Here you will find calculated values of the minimum direct gaps for 13 crystals of space group R3m. The calculations were done with PBE+D3(BJ) in CP2K. The geometries were not relaxed with the method used for the values here, but with PBEsol. Unlike the other columns, the mean atomic mass was not calculated but taken from the formula of each crystal.

```
crystal,minimum direct gap (eV),mean atomic mass (u)
CuAgBr2,0.2,82.81
Ga5As4P,0.6,67.93
Al4SbAsP2,0.7,45.82
Mg2AsI,0.7,62.61
GaAlAs2,1.0,61.64
MgZn3O4,1.0,35.56
NaSbTeSe,1.2,87.83
Mg2Zn3O5,1.2,32.47
MgZnO2,1.6,30.42
Na2Li2SeO,1.7,25.81
Al5As2P3,2.3,37.77
Mg5Zn3O8,2.4,27.85
SiC3,3.1,16.03
```

The minimum direct gap ranges from 0.2 eV for CuAgBr2 to 3.1 eV for SiC3. The mean atomic mass and the minimum direct gap tend to run in opposite directions here: a higher mean atomic mass usually comes with a smaller minimum direct gap. Compare NaSbTeSe with Al4SbAsP2. Although NaSbTeSe has the higher mean atomic mass (87.83 u, against 45.82 u for Al4SbAsP2), its minimum direct gap of 1.2 eV is larger than the 0.7 eV of Al4SbAsP2. A further exception is Al5As2P3 compared with Mg2Zn3O5: Al5As2P3 has the higher mean atomic mass (37.77 u against 32.47 u), yet its minimum direct gap of 2.3 eV is larger than the 1.2 eV found for Mg2Zn3O5.